Below are 9 crystals of space group P4/mbm with their formation energy, mean nearest-neighbour distance and density, as calculated in GPAW 26.7.0 with PBEsol. The mean atomic mass is simply derived from the formula, so it does not depend on the calculations.

| crystal | formation energy (eV/atom) | mean nearest-neighbour distance (Å) | density (g/cm³) | mean atomic mass (u) |
|---|---|---|---|---|
| Sr2ZrHfO6 | -3.3963 | 2.1796 | 6.592 | 54 |
| KAlF4 | -3.3339 | 1.9792 | 2.976 | 24 |
| Sr2HfTiO6 | -3.3134 | 2.1112 | 6.519 | 50 |
| V3B2 | -0.7568 | 2.0785 | 5.979 | 35 |
| Ta3Ga2 | -0.2970 | 2.5596 | 13.852 | 136 |
| Li2Ga5 | -0.1808 | 2.7101 | 5.239 | 52 |
| Li2Pb5 | -0.1346 | 3.1185 | 9.551 | 150 |
| Li2Cd5 | -0.1256 | 2.9051 | 6.924 | 82 |
| Ga5W2 | 0.0132 | 2.6827 | 10.684 | 102 |

- On the whole, the mean atomic mass and the mean nearest-neighbour distance go up together: a higher mean atomic mass tends to come with a larger mean nearest-neighbour distance.
- Ta3Ga2 and Li2Ga5 do not follow this. The mean atomic mass of Ta3Ga2 is higher (136 u versus 52 u), but its mean nearest-neighbour distance of 2.5596 Å is smaller than the 2.7101 Å of Li2Ga5.
- The largest mean nearest-neighbour distance in the table belongs to Li2Pb5 (3.1185 Å), the smallest mean nearest-neighbour distance to KAlF4 (1.9792 Å).